Band gap, electron affinity and ionisation energy for films that contain gallium

The data set covers 8 films that contain gallium. For each crystal it gives band gap, electron affinity and ionisation energy, calculated with BLYP using SIESTA. Geometries were taken from a PBEsol relaxation done beforehand.

```
crystal          crystal structure    film  band gap (eV)  electron affinity (eV)  ionisation energy (eV)
NbGaO4(100)                  I-4m2   5.7 Å            1.9                   4.356                    6.23
GaCuO2(100)                 Pna2_1   5.3 Å            0.5                   4.058                    4.58
Ga2O3(0001)                   R-3c   9.0 Å            2.9                   3.807                    6.68
GaAlAs2(11-20)                 R3m  12.0 Å            1.1                   3.676                    4.82
Ga3SbAsP(11-20)               P3m1   8.1 Å            1.0                   3.492                    4.47
GaInAs2(11-20)                P3m1   4.1 Å            1.8                   3.289                    5.06
Ga3SbAs2(010)                   Cc   3.6 Å            1.5                   3.175                    4.71
AlGaO3(0001)                   R-3  17.7 Å            3.9                   2.568                    6.46
```

The ionisation energy ranges from 4.47 eV for Ga3SbAsP(11-20) to 6.68 eV for Ga2O3(0001). The ionisation energies mostly follow the band gaps. A crystal with a larger band gap usually has a higher ionisation energy. Ga3SbAsP(11-20) and GaCuO2(100) run against this tendency. The band gap of Ga3SbAsP(11-20) is larger, at 1.0 eV against 0.5 eV. Yet its ionisation energy is lower, at 4.47 eV against 4.58 eV. For the 4 crystals that contain oxygen, the ionisation energy averages 5.99 eV. For all others it averages 4.76 eV.